Density, minimum direct gap and volume per atom for a set of crystals that contain zirconium

This table contains density, minimum direct gap and volume per atom of 12 crystals that contain zirconium. The values come from PBE calculations run in SIESTA 5.4.2. The mean atomic mass is not a calculated result. It follows from the chemical formula.

| crystal | structure | mean atomic mass (u) | density (g/cm³) | minimum direct gap (eV) | volume per atom (Å³) |
|---|---|---|---|---|---|
| Cs4ZrSnI12 | R-3m | 125.8 | 4.5 | 0.41 | 46.829 |
| ZrHfPb3O7 | I4mm | 83.6 | 8.9 | 2.00 | 15.562 |
| K2Zr2Au2PN3 | Fmm2 | 72.8 | 4.8 | 0.72 | 25.117 |
| PbZrO3 | cubic perovskite | 69.3 | 7.8 | 2.42 | 14.726 |
| Zr2GaTlO6 | Amm2 | 55.3 | 6.1 | 2.28 | 14.979 |
| Zr2AlTlO6 | Amm2 | 51.0 | 4.6 | 3.27 | 18.482 |
| BaSrZr2O6 | I-42m | 50.3 | 5.7 | 3.41 | 14.654 |
| Zr3HfO8 | Cmmm | 48.3 | 6.2 | 3.51 | 13.032 |
| BaCaZr2O6 | Pm | 45.6 | 5.1 | 3.36 | 14.864 |
| SrZrO3 | Cmcm | 45.4 | 5.3 | 3.45 | 14.254 |
| NaLaZr2O6 | I-42m | 44.0 | 5.3 | 3.60 | 13.865 |
| Sr3ZrTi2O9 | P4/mmm | 39.6 | 5.0 | 2.11 | 13.100 |

The largest volume per atom in the table belongs to Cs4ZrSnI12 (46.829 Å³), the smallest to Zr3HfO8 (13.032 Å³). Volume per atom and mean atomic mass tend to move together here. Crystals with a larger volume per atom mostly show a higher mean atomic mass. Zr2AlTlO6 and PbZrO3 do not follow this tendency. Zr2AlTlO6 has the larger volume per atom (18.482 Å³ against 14.726 Å³), but its mean atomic mass is lower (51.0 u against 69.3 u).

With PBE, volumes are usually slightly overestimated and densities correspondingly slightly underestimated. These calculations do not show whether all of these crystals can be made. Some of them exist only on paper.